Calculations with PBEsol in GPAW gave the longitudinal speed of sound, formation energy and Poisson's ratio of 8 crystals that contain phosphorus, which are collected in this table.

| crystal | longitudinal speed of sound (km/s) | formation energy (eV/atom) | Poisson's ratio |
|---|---|---|---|
| Lu2VPO8 (I-4m2) | 6.0 | -3.0054 | 0.320 |
| K2CuPCl6 (Fm-3m) | 4.7 | -1.1474 | 0.323 |
| BaPCl (Cc) | 3.6 | -1.0470 | 0.349 |
| Lu3InP (Pm-3m) | 3.9 | -0.6708 | 0.238 |
| LiCrPBr (P3m1) | 4.8 | -0.6397 | 0.268 |
| Al4As3P (I-42m) | 6.2 | -0.4659 | 0.272 |
| Al6As5P (Cm) | 6.1 | -0.4539 | 0.272 |
| Ge2PNO (Cc) | 4.9 | -0.4038 | 0.188 |

Crystals with a higher formation energy mostly had a lower Poisson's ratio. One counterexample was Al6As5P, whose formation energy of -0.4539 eV/atom was higher than that of Lu3InP, at -0.6708 eV/atom. Its Poisson's ratio, 0.272, was nevertheless higher than the 0.238 found for Lu3InP.

A further exception was found for BaPCl and Lu2VPO8: BaPCl had the higher formation energy (-1.0470 eV/atom against -3.0054 eV/atom), yet its Poisson's ratio was higher than that of Lu2VPO8 (0.349 against 0.320). No crystal in the table had a formation energy above that of Ge2PNO, which was -0.4038 eV/atom, or below that of Lu2VPO8, which was -3.0054 eV/atom.

Some of these crystals exist only on paper, and calculations of this kind could not show whether all of them can be made.